Mean nearest-neighbour distance and surface energy for films with (110) faces

The table lists mean nearest-neighbour distance and surface energy for 11 films with (110) faces. I calculated all values with PET-MAD-S 1.6 in UPET 0.3.1.

```
crystal	crystal structure	film	mean nearest-neighbour distance (Å)	surface energy (J/m²)
Ti2N(110)	I4_1/amd	4.4 Å	1.96	3.024
YSc4N5(110)	I4/m	15.3 Å	2.16	2.045
HfN(110)	rock salt	6.4 Å	2.17	2.852
Hf5C2N3(110)	I4/mmm	9.1 Å	2.21	1.583
Al4CuPt(110)	Cmme	8.9 Å	2.49	1.335
Al2Ru(110)	I4/mmm	13.3 Å	2.54	1.870
Li2GaAu(110)	F-43m	8.7 Å	2.59	0.858
InAs(110)	zinc blende	4.3 Å	2.59	0.486
AlSb(110)	zinc blende	13.2 Å	2.66	0.657
Sn(110)	I4_1/amd	4.2 Å	2.89	0.473
K3Sb(110)	Fm-3m	8.9 Å	3.49	0.324
```

K3Sb(110) has the largest mean nearest-neighbour distance in the table, 3.49 Å. Ti2N(110) has the smallest, 1.96 Å. A higher surface energy tends to go with a smaller mean nearest-neighbour distance, though not in every case. HfN(110) and YSc4N5(110) go against this. HfN(110) has the higher surface energy (2.852 J/m² against 2.045 J/m²), yet its mean nearest-neighbour distance is larger: 2.17 Å against 2.16 Å.